The volume per atom and density of crystals of space group Amm2

In this example, VASP 6.6.1 and PBE were used to calculate the volume per atom and density for 8 crystals of space group Amm2, and the results are collected in the table below. The column with the mean atomic mass is worked out from the formula and is not an output of the calculations.

\begin{tabular}{lrrr}
\hline
crystal & volume per atom (Å³) & density (g/cm³) & mean atomic mass (u) \\
\hline
SiGeS3 & 28.75 & 2.3 & 39 \\
Ga2PtCl4 & 28.14 & 4.0 & 68 \\
AlB3P4 & 13.99 & 2.7 & 23 \\
HfB2 & 11.89 & 9.3 & 67 \\
AlH7 & 13.78 & 0.5 & 4 \\
MgGe5N & 18.50 & 5.1 & 57 \\
Nb2SnSe & 20.22 & 7.9 & 96 \\
TmAuB3 & 11.86 & 11.2 & 80 \\
\hline
\end{tabular}

Next, compare mean atomic mass and density. In this table, a higher mean atomic mass usually goes along with a higher density. Not every pair follows it. Compare SiGeS3 and AlB3P4: the mean atomic mass of SiGeS3 is 39 u, that of AlB3P4 is 23 u, but for the density we find 2.3 g/cm³ for SiGeS3 and 2.7 g/cm³ for AlB3P4, so the density of SiGeS3 is lower. The atoms of SiGeS3 are heavier, yet SiGeS3 is the less dense of the two. The reason is that they take up more room: 28.75 Å³ per atom against 13.99 Å³ for AlB3P4. Density is mean atomic mass divided by volume per atom, so the extra volume more than makes up for the extra mass. The highest density belongs to TmAuB3, at 11.2 g/cm³. At the other end sits AlH7, whose density of 0.5 g/cm³ is the lowest in the table. If we average separately, the 3 crystals that contain boron reach a mean density of 7.7 g/cm³, and the rest reach 4.0 g/cm³. Compare Ga2PtCl4 and HfB2: their mean atomic mass is nearly the same (68 u and 67 u), but their density differs clearly (4.0 g/cm³ and 9.3 g/cm³).